### Data brief on crystals of space group P31m that contain sulfur: band gap, volume per atom and lattice parameter c

This brief covers 6 crystals of space group P31m that contain sulfur. The band gap, volume per atom and lattice parameter c in the table come from my LDA calculations in SIESTA 5.4.2.

\begin{tabular}{lrrr}
\hline
crystal & band gap (eV) & volume per atom (Å³) & c (Å) \\
\hline
Hg6TeS5 & 0.0 & 26.192 & 6.81 \\
Zn6Te3SeS2 & 0.4 & 23.790 & 6.67 \\
Mg3Zn3TeSe3S2 & 1.8 & 23.779 & 6.65 \\
Zn6Te5S & 1.2 & 26.160 & 6.88 \\
Zn6TeS5 & 1.9 & 20.263 & 6.32 \\
Sn3Se5S & 0.2 & 24.407 & 5.80 \\
\hline
\end{tabular}

Hg6TeS5 has the largest volume per atom here (26.192 Å³), while Zn6TeS5 has the smallest (20.263 Å³). Where the band gap is larger, the volume per atom is usually smaller. I note an exception in Zn6Te5S and Zn6Te3SeS2. The band gap is 1.2 eV for Zn6Te5S and 0.4 eV for Zn6Te3SeS2, and the volume per atom is 26.160 Å³ and 23.790 Å³, so the volume per atom of Zn6Te5S is larger.